Mean nearest-neighbour distance, formation energy and density for a set of crystals that contain cobalt

Here you find 9 crystals that contain cobalt. For each of them, the mean nearest-neighbour distance, formation energy and density were calculated with PBEsol in VASP, and the table shows the results.

```
crystal,structure,mean nearest-neighbour distance (Å),formation energy (eV/atom),density (g/cm³)
MnFe3CoNiPt2,Amm2,2.526,-0.07,12.259
AlCo3SnS2,R-3m,2.256,-0.50,6.493
MnCoSiGe,P2_1,2.323,-0.39,7.668
Sr2TiCoO6,P4/mmm,2.048,-2.55,5.636
Co3RuSi3Ge,R3,2.330,-0.58,7.810
CoPdGe2,Pmn2_1,2.382,-0.36,9.042
Co2Cu2Ag,C2/m,2.494,0.27,9.667
Co3Rh2Ir,Cm,2.524,0.05,13.054
FeCoS2,R-3m,2.316,-0.19,5.744
```

In most cases, the crystals whose mean nearest-neighbour distance is larger are also those whose formation energy is higher. One exception is MnFe3CoNiPt2, whose mean nearest-neighbour distance of 2.526 Å is larger than the 2.494 Å of Co2Cu2Ag, whilst its formation energy, -0.07 eV/atom, is lower than 0.27 eV/atom. The highest formation energy in the table belongs to Co2Cu2Ag and the lowest formation energy to Sr2TiCoO6.